Calculations with PBEsol in GPAW yield the densities of states near the Fermi level for 13 crystals of space group Pm-3m. These values make up the table. The calculations start from structures relaxed with another method, PBE. No calculation enters the mean atomic mass. It is derived from the formula of each crystal.

```
crystal   DOS within 0.2 eV of the Fermi level (states/eV per atom)  mean atomic mass (u)
MgNi3C                                                        0.884                    42
MgCo3C                                                        0.749                    43
Fe4C                                                          1.040                    47
VNi3N                                                         1.145                    48
Mn3ZnN                                                        0.807                    49
Mn4P                                                          0.934                    50
ZnCo3C                                                        0.826                    51
ZnNi3N                                                        0.680                    51
ZnCo3N                                                        0.965                    51
MgAg3C                                                        0.180                    72
Cu3HgC                                                        0.296                    81
Cd3PbSe4                                                      0.160                   108
Te                                                            0.569                   128
```

The density of states near the Fermi level is highest for VNi3N (1.145 states/eV per atom). It is lowest for Cd3PbSe4 (0.160 states/eV per atom). As a rule, a higher density of states near the Fermi level goes with a lower mean atomic mass, though the rule need not hold for every pair. ZnCo3N and MgCo3C form an exception. The density of states near the Fermi level of ZnCo3N (0.965 states/eV per atom) is higher than that of MgCo3C (0.749 states/eV per atom). Even so, the mean atomic mass of ZnCo3N (51 u) is higher than that of MgCo3C (43 u). A further exception appears when VNi3N is compared with MgNi3C. Here VNi3N shows the higher density of states near the Fermi level (1.145 states/eV per atom against 0.884 states/eV per atom). Yet its mean atomic mass of 48 u is higher than the 42 u found for MgNi3C.